We ran PBE calculations in CP2K 2026.2 on 15 crystals of space group Imm2, and the table shows the resulting maximum atomic spin moments. The crystal structures used here had been relaxed beforehand with PBEsol. Unlike the other columns, the mean atomic mass comes straight from the formula rather than from the calculations.

```
crystal       mean atomic mass (u)  max. spin moment of an atom (μB)
Zn2CuO3                      40.38                               0.0
V4Co4N                       50.39                               0.0
Mg2Cu3O5                     31.92                               0.7
Mg2Cu2SiGeO8                 28.89                               0.7
VSi4C5                       22.33                               1.1
TiSi2SnC2                    41.13                               1.1
Fe3PtB4                      50.73                               1.5
Fe3NiB4                      33.68                               1.5
Fe3CoB4                      33.71                               1.6
HfTiCrN3                     53.40                               2.5
FeCoNi                       57.82                               2.7
KCrBiO3                      58.01                               3.0
MnPtTe2                     126.30                               3.8
TaNbFe2O8                    42.79                               4.3
Mn3Te2Se                     83.16                               4.8
```

If we separate out the 3 crystals that contain copper, their mean maximum atomic spin moment is 0.5 μB, against 2.3 μB for the remainder of the table. The mean atomic mass and the maximum atomic spin moment broadly move together here, with a higher mean atomic mass typically paired with a larger maximum atomic spin moment. V4Co4N and Fe3NiB4 break the pattern: V4Co4N has the higher mean atomic mass of the two (50.39 u versus 33.68 u), and still its maximum atomic spin moment (0.0 μB) is smaller than that of Fe3NiB4 (1.5 μB).

Not every crystal here is necessarily one that can be made. Calculations of this kind do not settle that question, and some entries exist only on paper.